Calculated values of the surface energy and mean nearest-neighbour distance are presented for 11 films that contain gold. The calculations were carried out with UPET 0.3.1 at the PET-OMAD-S level.

```
crystal          crystal structure    film  surface energy (J/m²)  mean nearest-neighbour distance (Å)
Y5AuTe4(001)                  I4/m  12.1 Å                   0.49                               2.9110
AuSn(10-10)              NiAs type   3.8 Å                   0.55                               2.7762
In2Au(110)            antifluorite   6.9 Å                   0.69                               2.8157
CuAuSnBi(11-20)               P3m1   8.7 Å                   0.70                               2.6542
LiInCuAu(110)                F-43m   6.6 Å                   0.86                               2.6278
Mg3Au(0001)               P6_3/mmc   8.6 Å                   0.87                               2.7478
BaAu5(10-10)                P6/mmm  16.0 Å                   1.06                               2.8287
Au3Pd(111)              Cu3Au type   7.1 Å                   1.16                               2.8180
AgAu4(001)                    Immm  14.7 Å                   1.16                               2.8101
AuPt3(001)                    C2/c   6.9 Å                   1.49                               2.7384
AgAuPt2(010)                  C2/m   4.2 Å                   1.82                               2.6793
```

Across the table, the mean nearest-neighbour distance spans from 2.6278 Å in LiInCuAu(110) up to 2.9110 Å in Y5AuTe4(001). The data provide no clear evidence of a correlation between the surface energy and the mean nearest-neighbour distance.